Calculations with UPET at the PET-OMat-S level yielded the bulk modulus, formation energy, density and shear modulus reported below for 10 crystals of four elements.

```
crystal	structure	bulk modulus (GPa)	formation energy (eV/atom)	density (g/cm³)	shear modulus (GPa)
K2Na4MnCl8	I4/mmm	19	-1.84	2.033	11.7
V12FeCoNi2	Fm-3	190	-0.17	6.938	90.3
Na4Fe4As3P	Pmm2	42	-0.33	4.498	28.3
SiGe3Sn3C	R3m	60	0.33	5.333	32.0
Mg8Te2Se3S3	P3m1	43	-1.19	2.996	15.2
CsRbCd2Br6	Fm-3m	25	-1.36	4.354	10.9
Zn3Cd2TeS4	Imm2	56	-0.65	4.644	22.3
V3Co4MoSi4	P-43m	195	-0.49	6.111	99.0
Hf2Ti2VSi3	Pm	139	-0.50	7.381	64.0
TiAl3Co3W	P-4m2	155	-0.20	7.621	47.6
```

- Across the table, the shear modulus generally follows the bulk modulus: where the bulk modulus is higher, the shear modulus is usually higher too.
- This trend does not hold for every pair, however. Of Mg8Te2Se3S3 and Na4Fe4As3P, Mg8Te2Se3S3 has the higher bulk modulus (43 GPa against 42 GPa), yet its shear modulus (15.2 GPa) is lower than that of Na4Fe4As3P (28.3 GPa).
- The shear modulus is highest for V3Co4MoSi4 (99.0 GPa) and lowest for CsRbCd2Br6 (10.9 GPa).